Computed static permittivity, elastic constant C33 and band gap of selected crystals of space group P4mm

The static permittivity, elastic constant C33 and band gap of 12 crystals of space group P4mm were calculated with PBE, using VASP, and are collected in the table.

```json
[
  {"crystal": "CsNaHI", "static relative permittivity": 7.77, "C33 (GPa)": 24.4, "band gap (eV)": 3.059},
  {"crystal": "RbNaHI", "static relative permittivity": 8.32, "C33 (GPa)": 24.6, "band gap (eV)": 3.282},
  {"crystal": "KNaLi2Se2", "static relative permittivity": 11.59, "C33 (GPa)": 25.8, "band gap (eV)": 2.143},
  {"crystal": "Cs2Rb2BrCl3", "static relative permittivity": 10.39, "C33 (GPa)": 34.2, "band gap (eV)": 4.572},
  {"crystal": "K2Ca2AsP", "static relative permittivity": 16.49, "C33 (GPa)": 38.4, "band gap (eV)": 1.472},
  {"crystal": "PbTiO3", "static relative permittivity": 32.92, "C33 (GPa)": 45.3, "band gap (eV)": 1.923},
  {"crystal": "Ti2SnPbO6", "static relative permittivity": 33.62, "C33 (GPa)": 46.4, "band gap (eV)": 1.108},
  {"crystal": "NaTi2BiO6", "static relative permittivity": 26.30, "C33 (GPa)": 47.5, "band gap (eV)": 2.419},
  {"crystal": "Ca2ZrTiO6", "static relative permittivity": 21.19, "C33 (GPa)": 53.8, "band gap (eV)": 3.034},
  {"crystal": "KNbSO2", "static relative permittivity": 219.40, "C33 (GPa)": 55.6, "band gap (eV)": 1.665},
  {"crystal": "Mg2ZnCdO4", "static relative permittivity": 24.90, "C33 (GPa)": 115.1, "band gap (eV)": 0.442},
  {"crystal": "Li2TaNbO6", "static relative permittivity": 42.01, "C33 (GPa)": 131.2, "band gap (eV)": 1.782}
]
```

- A higher static permittivity generally goes with a higher elastic constant C33 in this set.
- PbTiO3 and Ca2ZrTiO6 run counter to this trend. The static permittivity is 32.92 for PbTiO3 and 21.19 for Ca2ZrTiO6, whereas the elastic constant C33 is 45.3 GPa and 53.8 GPa, so that the elastic constant C33 of PbTiO3 is lower despite its higher static permittivity.
- Separating the 7 crystals that contain oxygen from the others gives mean elastic constant C33 values of 70.7 GPa and 29.5 GPa, respectively.
- Among the entries, the highest elastic constant C33 belongs to Li2TaNbO6, at 131.2 GPa, and the lowest to CsNaHI, at 24.4 GPa.

Calculated band gaps at the PBE level are typically smaller than those measured.